For 6 films that contain oxygen, the table gives ionisation energy and electron affinity as calculated with PBE+rVV10L in VASP 6.6.1. Relaxation of the structures was done separately, with PBEsol.

```
crystal           crystal structure    film  ionisation energy (eV)  electron affinity (eV)
ZrGeO4(001)                  I4_1/a   5.3 Å                   7.410                   3.798
ZrHfO4(010)                      Pc  15.1 Å                   7.080                   3.595
ScGa2InO6(10-10)              P-3m1   5.7 Å                   6.689                   4.570
ZnO(10-10)                 wurtzite  11.2 Å                   5.798                   4.934
LiInO2(100)                I4_1/amd   4.3 Å                   5.503                   3.648
CuBiTeO(100)                 P4/nmm   8.0 Å                   3.782                   3.699
```

In this table, ionisation energy and electron affinity show no clear relation. Of all entries, ZrGeO4(001) has the highest ionisation energy (7.410 eV) and CuBiTeO(100) the lowest (3.782 eV).